# Survey of lattice parameter c, formation energy and volume per atom across crystals of space group Pmmn that contain lead

Calculations with PBE in VASP give the lattice parameter c, formation energy and volume per atom of 9 crystals of space group Pmmn that contain lead. The table collects the results. The mean atomic mass depends only on the formula. It is therefore not an outcome of the calculations. The results say nothing about whether every crystal here can be made. Several may exist only on paper.

```
crystal    c (Å)  mean atomic mass (u)  formation energy (eV/atom)  volume per atom (Å³)
Pb2SeS     8.637                   131                      -0.550                 28.57
CdPbTeS    8.617                   120                      -0.395                 27.82
SnPbTeS    8.773                   121                      -0.382                 29.87
Pd4SiPb    7.977                   110                      -0.354                 16.84
ZnPbTeS    8.813                   108                      -0.332                 26.40
GePbTeS    8.537                   110                      -0.271                 27.25
Rb3NiPb4   6.384                   143                      -0.080                 41.14
K3MnPb4    6.722                   125                       0.008                 39.64
Rb2KCoPb4  6.480                   137                       0.019                 40.09
```

The lattice parameter c and the formation energy tend to move in opposite directions. Where the lattice parameter c is larger, the formation energy is mostly lower. Not every pair follows this. ZnPbTeS has a lattice parameter c of 8.813 Å, and CdPbTeS one of 8.617 Å. The formation energy of ZnPbTeS is higher, however, at -0.332 eV/atom compared with -0.395 eV/atom. On average, the lattice parameter c is 8.675 Å for the 5 crystals that contain sulfur, and 6.891 Å for the rest.